## Calculated bulk modulus, elastic constant C33, elastic constant C13 and formation energy for crystals that contain lithium

This table holds calculated values of the bulk modulus, elastic constant C33, elastic constant C13 and formation energy for 14 crystals that contain lithium. The calculations were done in the unnamed code at the PBEsol level.

| crystal | structure | bulk modulus (GPa) | C33 (GPa) | C13 (GPa) | formation energy (eV/atom) |
|---|---|---|---|---|---|
| BaLi5 | P6/mmm | 12.4 | 17 | 10 | 0.02 |
| CaLi2 | P6_3/mmc | 16.2 | 30 | 9 | -0.02 |
| LiTiCo6C2 | P4/mmm | 224.8 | 385 | 120 | -0.18 |
| LiAgB2Se4 | I-4 | 70.8 | 79 | 60 | -0.32 |
| LiIn2BiSe2 | I-4m2 | 32.3 | 32 | 27 | -0.48 |
| Li2AuP | P6_3/mmc | 66.9 | 92 | 18 | -0.61 |
| LiGaSnS4 | I-4 | 27.1 | 46 | 27 | -0.74 |
| NaLiS2 | P6_3/mmc | 31.9 | 77 | 6 | -0.86 |
| LiBS2 | I-42d | 72.8 | 83 | 60 | -0.86 |
| LiAl2AgS4 | I-4 | 58.8 | 74 | 51 | -1.03 |
| LiAlS2 | I-42d | 47.7 | 63 | 42 | -1.29 |
| Li6BrClO2 | P4/mmm | 54.0 | 96 | 33 | -1.82 |
| Li2WSnO6 | P4/m | 149.9 | 452 | 61 | -1.96 |
| NaLi4F5 | I4/mmm | 62.4 | 121 | 36 | -2.86 |

LiTiCo6C2 has the highest bulk modulus of the table, 224.8 GPa. At the other end is BaLi5, with 12.4 GPa. Crystals with a higher elastic constant C33 mostly have a higher bulk modulus as well, although this is a tendency rather than a strict rule. Not every pair follows this. Although Li6BrClO2 has a higher elastic constant C33 than LiAgB2Se4 (96 GPa against 79 GPa), its bulk modulus is lower (54.0 GPa against 70.8 GPa).